### Surface energy and mean nearest-neighbour distance of films with (11-20) faces that contain carbon

The table below lists surface energy and mean nearest-neighbour distance for 10 films with (11-20) faces that contain carbon. These are calculated values, obtained with MACE-MPA-0 using MACE.

| crystal | crystal structure | film | surface energy (J/m²) | mean nearest-neighbour distance (Å) |
|---|---|---|---|---|
| SnC(11-20) | P3m1 | 5.4 Å | 0.74 | 1.8972 |
| SiGePbC(11-20) | P3m1 | 7.6 Å | 0.69 | 2.0711 |
| Nb4CS2N(11-20) | P-3m1 | 6.6 Å | 1.44 | 2.2181 |
| ZrCdSeC(11-20) | P3m1 | 8.0 Å | -0.30 | 2.3167 |
| HfTiC2(11-20) | R-3m | 9.6 Å | 3.21 | 2.1149 |
| Ta2C(11-20) | CdI2 type | 7.7 Å | 3.07 | 2.1350 |
| TiSiC2(11-20) | R3m | 4.8 Å | 2.01 | 1.8632 |
| HfNbC2(11-20) | R-3m | 9.7 Å | 2.84 | 2.1780 |
| ZrHfC2(11-20) | P-6m2 | 10.0 Å | 2.99 | 2.2547 |
| TaC(11-20) | WC type | 9.2 Å | 2.31 | 2.1651 |

Looking at the surface energy, the range runs from -0.30 J/m² for ZrCdSeC(11-20) up to 3.21 J/m² for HfTiC2(11-20). In this table there is no clear relation between the mean nearest-neighbour distance and the surface energy. If you take only the 3 crystals that contain hafnium, their mean surface energy is 3.01 J/m². For the others it is 1.42 J/m².